In this example we look at 16 point defects in crystals that contain antimony. For each of them the table gives the gap between filled and empty levels and maximum atomic spin moment, all calculated with HSEsol using VASP. Before these calculations, the crystal structures had already been relaxed with a different method, PBEsol.

```
crystal        crystal structure                                                                               defect  gap between filled and empty levels (eV)  max. spin moment of an atom (μB)
Rb3Au3Sb2                   R-3m                                                           Pt-doped, cell of 32 atoms                                     0.271                               0.3
Sb4Te2SeS3                     –                                                    Sn-doped, sheet, cell of 40 atoms                                     0.409                               0.2
Sb2Te2Se                       –                                                  Sb vacancy, sheet, cell of 34 atoms                                     0.075                               0.2
AlSb                    wurtzite                                                           Ti-doped, cell of 36 atoms                                     1.557                               0.9
Al5Sb2P3                   I-4m2                                                                                4% Zn                                     0.000                               0.0
BiSbSe3                        –                                                     P-doped, sheet, cell of 35 atoms                                     0.108                               0.1
GaAlSb2                      R3m                                 Sb vacancy (next to 3 Al and 1 Ga), cell of 27 atoms                                     0.167                               0.2
Sb2S2IBr                       –                                                                      16.7% Se, sheet                                     0.620                               0.3
Mg3Sb2                      C2/m  Mg vacancy (6-fold site), −2% biaxial strain in the (10-10) plane, cell of 29 atoms                                     0.000                               0.0
Al3Tl3SbAs2P3               P31m                                  Tl vacancy (next to 3 P and 1 Sb), cell of 35 atoms                                     0.194                               0.3
InAlSb2                      R3m                                 Sb vacancy (next to 1 Al and 3 In), cell of 27 atoms                                     0.000                               0.1
Li3Sb                      Fm-3m                                                         Sb vacancy, cell of 31 atoms                                     0.000                               0.0
Al4Sb3P                    P-43m                                                    Sb interstitial, cell of 33 atoms                                     0.055                               0.1
Ba2LaSbO6                    R-3                                                           Mg-doped, cell of 40 atoms                                     0.316                               0.1
Al2SbAs                    P-4m2                                                                                5% Hg                                     0.053                               0.1
BiSbTe3                        –                                                    Mn-doped, sheet, cell of 20 atoms                                     0.059                               4.2
```

There is a clear trend between the maximum atomic spin moment and the gap between filled and empty levels. On the whole, the crystals with a larger maximum atomic spin moment also show a larger gap between filled and empty levels. Not every pair follows the trend, however. Mn-doped BiSbTe3 has a larger maximum atomic spin moment than Sn-doped Sb4Te2SeS3, with 4.2 μB compared with 0.2 μB, but its gap between filled and empty levels of 0.059 eV is smaller than the 0.409 eV of Sn-doped Sb4Te2SeS3. We see the same kind of exception when we compare the Sb vacancy in Sb2Te2Se with Mg-doped Ba2LaSbO6. The maximum atomic spin moment of the Sb vacancy in Sb2Te2Se is larger, 0.2 μB rather than 0.1 μB, but its gap between filled and empty levels is smaller, with 0.075 eV for the Sb vacancy in Sb2Te2Se and 0.316 eV for Mg-doped Ba2LaSbO6.